# Crystals of space group P3m1: densities of states near the Fermi level

The densities of states near the Fermi level shown for these 15 crystals of space group P3m1 come from PBEsol calculations run in GPAW. Before these calculations, the structures had been relaxed with PBE. The column of mean atomic mass is taken from the formula of each crystal.

| crystal | DOS within 0.2 eV of the Fermi level (states/eV per atom) | mean atomic mass (u) |
|---|---|---|
| InAu | 0.41 | 156 |
| LiAg | 0.34 | 57 |
| SiSn | 0.17 | 73 |
| K5Ag3 | 0.53 | 65 |
| In3NiCu | 0.26 | 93 |
| AuSn2SbTe5 | 0.61 | 133 |
| Ge7Pb | 0.15 | 89 |
| AlGaIn2Sb4 | 0.03 | 102 |
| AuSn2SbS5 | 0.51 | 80 |
| VSnBC | 0.57 | 48 |
| InNiAu2Sn | 0.43 | 137 |
| ZnAl2GeC | 0.40 | 41 |
| WGeC2 | 0.24 | 70 |
| AuSn2SbSe5 | 0.44 | 106 |
| GaAuBi2 | 0.50 | 171 |

The highest density of states near the Fermi level is found for AuSn2SbTe5 and the lowest for AlGaIn2Sb4, with 0.61 states/eV per atom and 0.03 states/eV per atom. The mean atomic mass does not follow the density of states near the Fermi level in any clear way here.